# Surface energy and ionisation energy of films that contain selenium

The table lists surface energy and ionisation energy for 8 films that contain selenium, calculated at the r2SCAN level with VASP.

```
crystal            crystal structure    film  surface energy (J/m²)  ionisation energy (eV)
Mg2Zn2SeS3(11-20)               P3m1   5.9 Å                   0.57                   6.154
Cd2TeSe(100)                  Pmn2_1   4.5 Å                   0.26                   5.818
ZnCd4Te4Se(11-20)                R3m   8.9 Å                   0.26                   5.617
GaInAg2Se4(100)                  I-4  15.0 Å                   0.60                   5.882
Li2Se(111)              antifluorite   6.9 Å                   0.34                   4.872
SnPb2Se3(100)                   Immm   8.5 Å                   0.24                   4.624
ZnCdSe2(11-20)                   R3m   6.2 Å                   0.38                   5.916
MgZn2Se3(11-20)                 P3m1   8.1 Å                   0.44                   6.136
```

Where the ionisation energy is higher, the surface energy is usually higher too. An exception is MgZn2Se3(11-20): its ionisation energy is higher than that of GaInAg2Se4(100) (6.136 eV against 5.882 eV), yet its surface energy is lower (0.44 J/m² against 0.60 J/m²). A mean surface energy of 0.30 J/m² holds for the 3 crystals that contain cadmium, compared with 0.44 J/m² for the others.